Gathered in the table are 14 crystals of space group P3m1, together with their volume per atom and formation energy as calculated with VASP 6.6.1 using PBEsol.

| crystal | volume per atom (Å³) | formation energy (eV/atom) |
|---|---|---|
| MgCu3O4 | 11.32 | -1.006 |
| Pt7Rh3 | 14.67 | 0.064 |
| Al3SbN2 | 14.84 | -0.809 |
| MgCd3O4 | 15.22 | -1.410 |
| Cd3SnO4 | 16.54 | -1.030 |
| Si9Ge2C | 18.89 | 0.181 |
| In5AgAu6 | 19.97 | 0.002 |
| Al6GaBAs8 | 21.77 | -0.267 |
| Mg4TeS3 | 24.88 | -1.230 |
| In3TlP4 | 25.78 | -0.089 |
| Al3GaSb2As2 | 26.01 | -0.201 |
| Cd3TeS2 | 27.71 | -0.497 |
| Sr4Al3InSn4 | 28.36 | -0.494 |
| Zn3Hg3Te5O | 28.43 | -0.178 |

The volume per atom spans the range from 11.32 Å³ for MgCu3O4 to 28.43 Å³ for Zn3Hg3Te5O. Within this table, the volume per atom and the formation energy show no clear relation to each other. The comparison of Pt7Rh3 and Al3SbN2 is instructive: their volumes per atom, 14.67 Å³ and 14.84 Å³, nearly coincide, yet their formation energies of 0.064 eV/atom and -0.809 eV/atom are clearly apart.